Calculated change in volume per atom and distance to the site's neighbours for point defects in crystals that contain tin

Using the unnamed code at the PBE level, we calculated the change in volume per atom and distance to the site's neighbours of 10 point defects in crystals that contain tin. The values are listed below.

| crystal | crystal structure | defect | change in volume (%) | mean distance to neighbours (Å) |
|---|---|---|---|---|
| Sn3Te2S | P-3m1 | In-doped, cell of 24 atoms | -0.30 | 3.20 |
| Ag3Au3Sn2 | Amm2 | In-doped, cell of 32 atoms | 1.50 | 3.08 |
| Ag3Sn | Pmmn | Cd-doped, cell of 32 atoms | 0.84 | 3.05 |
| SnPb2Se3 | P-3m1 | Bi-doped, cell of 24 atoms | 0.32 | 3.02 |
| ZnSnP2 | P-4m2 | Te-doped, cell of 32 atoms | 3.25 | 2.79 |
| ZrPdSn | half-Heusler | In-doped, cell of 24 atoms | 0.26 | 2.79 |
| GeSn | wurtzite | 12.5% P | -0.48 | 2.68 |
| ZnSnO3 | C2/m | Bi-doped, cell of 30 atoms | 2.06 | 2.28 |
| Ti3Sn3N8 | P-6 | 4.17% C | 0.92 | 2.01 |
| Ge3Sn3N8 | P-6 | Al-doped, cell of 28 atoms | 0.72 | 1.89 |

Knowing the distance to the site's neighbours of a crystal in this table tells us little about its change in volume per atom. The largest change in volume per atom here is that of Te-doped ZnSnP2, 3.25 %, and the smallest is found for GeSn with 12.5% P, -0.48 %.